## Computed volume per atom and density of crystals of three elements

The following table gives the volume per atom and density of 10 crystals of three elements. The values are results of r2SCAN calculations carried out in VASP. The mean atomic mass is fixed by the composition and is not an outcome of the calculations.

```
crystal,structure,volume per atom (Å³),density (g/cm³),mean atomic mass (u)
Mg2SeS,P4/mmm,19.0,3.49,39.9
Mg3GeO4,Cmmm,10.4,4.19,26.2
NaCrO2,R-3m,10.2,4.37,26.7
Al3InN4,Pm,11.6,4.51,31.5
AlIn3As4,Amm2,27.0,5.16,83.9
CdFe2O4,I4_1/amd,11.8,5.78,41.2
HfSiS,P4/nmm,16.6,7.98,79.5
Pd2SiGe,P2_1/c,15.5,8.41,78.4
HgPd2Te3,P-3m1,25.3,8.72,132.7
RuWSi2,Heusler,13.2,10.72,85.3
```

The largest volume per atom belongs to AlIn3As4 (27.0 Å³) and the smallest to NaCrO2 (10.2 Å³). The volume per atom and the mean atomic mass broadly go together: crystals whose volume per atom is larger mostly have a higher mean atomic mass. A departure from this is found for Mg2SeS and RuWSi2. Although the volume per atom of Mg2SeS is larger (19.0 Å³ versus 13.2 Å³), its mean atomic mass is lower (39.9 u versus 85.3 u). The 3 crystals that contain oxygen have a mean volume per atom of 10.8 Å³, the remainder one of 18.3 Å³.